**Calculated band gap, volume per atom and formation energy for crystals of space group Cmcm that contain selenium**

This record gives calculated band gap, volume per atom and formation energy for 7 crystals of space group Cmcm that contain selenium. The calculations were run in SIESTA 5.4.2 with vdW-DF-cx.

\begin{tabular}{lrrr}
\hline
crystal & band gap (eV) & volume per atom (Å³) & formation energy (eV/atom) \\
\hline
NbAuSe2O7 & 0.553 & 13.8 & -1.11 \\
TaNbSe5 & 0.000 & 39.1 & -0.14 \\
NaNbSe2O7 & 2.394 & 13.8 & -1.55 \\
CsYHgSe3 & 1.539 & 30.4 & -1.44 \\
NbCuSe2O7 & 0.229 & 13.1 & -1.21 \\
LiNbSe2O7 & 2.314 & 13.2 & -1.53 \\
NbAgSe2O7 & 1.206 & 13.7 & -1.25 \\
\hline
\end{tabular}

The largest band gap in the table belonged to NaNbSe2O7, at 2.394 eV, and the smallest to TaNbSe5, at 0.000 eV. In most cases, the crystals with the larger band gap showed the lower formation energy. Against the tendency, NbAuSe2O7 shows a larger band gap than NbCuSe2O7 (0.553 eV vs. 0.229 eV), while its formation energy is higher (−1.11 eV/atom vs. −1.21 eV/atom). Down the series NbCuSe2O7 0.229 eV, NbAgSe2O7 1.206 eV, NbAuSe2O7 0.553 eV, only one element changed, but the band gap went up at some steps and down at others.